## Calculated work function and mean nearest-neighbour distance for films with (10-10) faces

PBEsol calculations in Quantum ESPRESSO supplied the work function and mean nearest-neighbour distance of the 11 films with (10-10) faces in the following table.

```
crystal          crystal structure                     film  work function (eV)  mean nearest-neighbour distance (Å)
Zr2TaC3(10-10)               P-3m1                    8.4 Å               3.611                                2.157
RhPb(10-10)                 P6/mmm                   11.4 Å               4.186                                2.727
Sc5ZrAl3(10-10)                  –  13 Å, Zr at the surface               3.908                                2.841
Ru(10-10)                      hcp                   14.0 Å               4.925                                2.611
MgNi2O3(10-10)               P-3m1                    5.1 Å               4.769                                1.870
Zr2CN(10-10)                  R-3m                    5.7 Å               3.766                                2.095
Ti2CO(10-10)                  R-3m                    3.5 Å               3.118                                1.971
ZrTi(10-10)                  P-3m1                    5.3 Å               3.850                                2.713
NbMoAs2(10-10)               P-3m1                   14.4 Å               4.631                                2.516
TaNbN2(10-10)                    –   10 Å, N at the surface               4.297                                2.160
Sc3HfIn2(10-10)                  –   9 Å, Hf at the surface               4.011                                2.910
```

No crystal in the table exceeds Sc3HfIn2(10-10) in mean nearest-neighbour distance (2.910 Å), and none falls below MgNi2O3(10-10) (1.870 Å). Whether the work function is high or low tells little about the mean nearest-neighbour distance of these crystals.